## Band gaps computed for crystals that contain gallium

What follows is a table of band gaps for 18 crystals that contain gallium, computed with r2SCAN+D4 in VASP. The crystal structures themselves had been relaxed beforehand with a different method, r2SCAN. The mean atomic mass column did not need any calculation, since it comes straight from the chemical formula.

| crystal | structure | mean atomic mass (u) | band gap (eV) |
|---|---|---|---|
| AlGa2Sb3 | C2/m | 89 | 0.00 |
| GaInSb2 | R3m | 107 | 0.00 |
| Ga3Te4 | Fd-3m | 103 | 0.00 |
| Al2GaBi3 | Imm2 | 125 | 0.00 |
| GaB2Sb3 | P3m1 | 76 | 0.00 |
| Ga5Sb4P | P4/mmm | 87 | 0.00 |
| AlGaIn8Sb10 | Cm | 112 | 0.18 |
| Ga2In3As5 | Imm2 | 86 | 0.26 |
| Ga3Sb2As | I-4m2 | 88 | 0.28 |
| GaCdAsSe | R3m | 84 | 0.58 |
| Ga2InAs2P | I-4m2 | 73 | 0.84 |
| Ga4AsP3 | P3m1 | 56 | 1.38 |
| AlGa4As4P | Imm2 | 64 | 1.43 |
| AlGa2As3 | Imm2 | 65 | 1.45 |
| InGaZnO4 | R3m | 45 | 1.72 |
| AlGaCu2O4 | Imm2 | 36 | 1.80 |
| AlGa3P4 | Amm2 | 45 | 1.87 |
| Al4Ga3InN8 | Cm | 34 | 2.57 |

The 6 crystals that contain antimony have a mean band gap of 0.08 eV, the others one of 1.16 eV. On the whole, the mean atomic mass goes down as the band gap goes up: where the band gap is larger, the mean atomic mass is mostly lower. An example that does not fit is Ga3Sb2As, whose band gap of 0.28 eV is larger than the 0.00 eV of GaB2Sb3, while its mean atomic mass, at 88 u, is higher than the 76 u of GaB2Sb3. The same kind of exception shows up for AlGaIn8Sb10 and Ga5Sb4P. Going by band gap, AlGaIn8Sb10 is ahead with 0.18 eV to 0.00 eV, and still its mean atomic mass of 112 u is higher than the 87 u we get for Ga5Sb4P.